Calculations with r2SCAN, carried out in VASP, give the maximum atomic spin moment and gap between filled and empty levels of the 8 point defects in crystals that contain zinc listed below.

```
crystal    crystal structure                                      defect  max. spin moment of an atom (μB)  gap between filled and empty levels (eV)
Zn2Sn3O8              P6_3mc                   N-doped, cell of 26 atoms                             0.553                                      1.13
MgZn3Cl8                  P1                   S-doped, cell of 24 atoms                             0.549                                      1.56
ZnF2                P4_2/mnm            F interstitial, cell of 25 atoms                             0.448                                      1.07
MgZn5O6                   R3  Zn vacancy (site 2 of 3), cell of 23 atoms                             0.327                                      0.00
Zn3TeSeS                P3m1                  Bi-doped, cell of 36 atoms                             0.290                                      0.00
MgZn3O4                 Pmm2  Zn vacancy (site 2 of 2), cell of 31 atoms                             0.283                                      0.00
InGaZnO4                Imma         Zn-on-In antisite, cell of 28 atoms                             0.122                                      0.00
ZnHg2TeS2               Imm2         Te-on-Zn antisite, cell of 30 atoms                             0.000                                      0.10
```

In most cases, a crystal with a larger gap between filled and empty levels also has a larger maximum atomic spin moment. Against this trend, the Te-on-Zn antisite in ZnHg2TeS2 has a larger gap between filled and empty levels than the Zn vacancy in MgZn5O6 (0.10 eV and 0.00 eV), but a maximum atomic spin moment that is smaller, 0.000 μB as opposed to 0.327 μB.